### Table of formation energy and mean nearest-neighbour distance for crystals of four elements

The calculations used SevenNet-0+D3(BJ) as implemented in SevenNet 0.13.0. They were carried out for 14 crystals of four elements. The table gives the resulting formation energy and mean nearest-neighbour distance.

```
crystal	structure	formation energy (eV/atom)	mean nearest-neighbour distance (Å)
ZrHfTi2O8	Cmm2	-3.2784	1.98
BaSrTi2O6	R3m	-3.2421	2.07
SrHf2PbO6	Imm2	-3.1033	2.17
K2TaNbO6	P4mm	-2.6539	2.13
Sc2GaInO6	Cm	-2.6461	2.00
Sr2MgTeO6	C2/m	-2.4782	2.07
LiTa2CuO6	R3	-2.4128	1.97
NaNbSb2O6	P4mm	-1.6958	2.09
ScPb2BiO6	Amm2	-1.6859	2.15
In2Sb2Te3Se3	Cm	-0.3084	2.84
Al2GaIn4P7	R3m	-0.2949	2.43
BiSbTeSe2	R3m	-0.2877	2.90
AuBiAsI	R3m	-0.0706	2.64
Cu2WP2Cl2	Fmm2	-0.0669	2.28
```

No crystal in the table exceeds the formation energy of Cu2WP2Cl2, which is −0.0669 eV/atom. None falls below that of ZrHfTi2O8, which is −3.2784 eV/atom. Where the mean nearest-neighbour distance is larger, the formation energy is mostly higher too.

An exception appears with SrHf2PbO6 and LiTa2CuO6. With 2.17 Å, SrHf2PbO6 has the larger mean nearest-neighbour distance, while LiTa2CuO6 has 1.97 Å. The formation energy of SrHf2PbO6, −3.1033 eV/atom, is lower than the −2.4128 eV/atom of LiTa2CuO6. Taken together, the 9 crystals that contain oxygen average −2.5774 eV/atom in formation energy. The remaining crystals average −0.2057 eV/atom.